Calculated distance to the site's neighbours, change in volume per atom and density of states near the Fermi level of point defects in crystals that contain yttrium

We calculated the distance to the site's neighbours, change in volume per atom and density of states near the Fermi level of 10 point defects in crystals that contain yttrium with r2SCAN, using VASP, and the results are given below.

```json
[
  {"crystal": "YTi2Ga4", "crystal structure": "I4/mmm", "defect": "6.25% Si", "mean distance to neighbours (Å)": 2.774, "change in volume (%)": -0.6, "DOS within 0.4 eV of the Fermi level (states/eV per atom)": 0.705},
  {"crystal": "Y4Ge3", "crystal structure": "I-43d", "defect": "16.7% As", "mean distance to neighbours (Å)": 3.070, "change in volume (%)": -0.8, "DOS within 0.4 eV of the Fermi level (states/eV per atom)": 0.601},
  {"crystal": "Y5Si3", "crystal structure": "P6_3/mcm", "defect": "Pb-doped, cell of 32 atoms", "mean distance to neighbours (Å)": 3.287, "change in volume (%)": 1.5, "DOS within 0.4 eV of the Fermi level (states/eV per atom)": 0.558},
  {"crystal": "Y3Pd4", "crystal structure": "R-3", "defect": "6.25% Au", "mean distance to neighbours (Å)": 2.981, "change in volume (%)": 0.6, "DOS within 0.4 eV of the Fermi level (states/eV per atom)": 0.501},
  {"crystal": "SrYPb6", "crystal structure": "Fm-3m", "defect": "Ga-doped, cell of 32 atoms", "mean distance to neighbours (Å)": 3.410, "change in volume (%)": -1.1, "DOS within 0.4 eV of the Fermi level (states/eV per atom)": 0.413},
  {"crystal": "YSi2", "crystal structure": "I4_1/amd", "defect": "Hf-doped, cell of 30 atoms", "mean distance to neighbours (Å)": 3.001, "change in volume (%)": -1.5, "DOS within 0.4 eV of the Fermi level (states/eV per atom)": 0.398},
  {"crystal": "YGa5Co", "crystal structure": "P4/mmm", "defect": "Ni-doped, cell of 28 atoms", "mean distance to neighbours (Å)": 2.471, "change in volume (%)": 0.4, "DOS within 0.4 eV of the Fermi level (states/eV per atom)": 0.330},
  {"crystal": "YAuSn", "crystal structure": "P6_3mc", "defect": "16.7% Cd", "mean distance to neighbours (Å)": 3.000, "change in volume (%)": 1.0, "DOS within 0.4 eV of the Fermi level (states/eV per atom)": 0.304},
  {"crystal": "YCuAs2", "crystal structure": "P4/nmm", "defect": "P-doped, cell of 32 atoms", "mean distance to neighbours (Å)": 2.394, "change in volume (%)": -0.6, "DOS within 0.4 eV of the Fermi level (states/eV per atom)": 0.219},
  {"crystal": "YB6", "crystal structure": "Pm-3m", "defect": "4.17% C", "mean distance to neighbours (Å)": 1.653, "change in volume (%)": -0.7, "DOS within 0.4 eV of the Fermi level (states/eV per atom)": 0.123}
]
```

Pb-doped Y5Si3 had the largest change in volume per atom, 1.5 %, and Hf-doped YSi2 the smallest, -1.5 %. The values showed no evident connection between change in volume per atom and distance to the site's neighbours.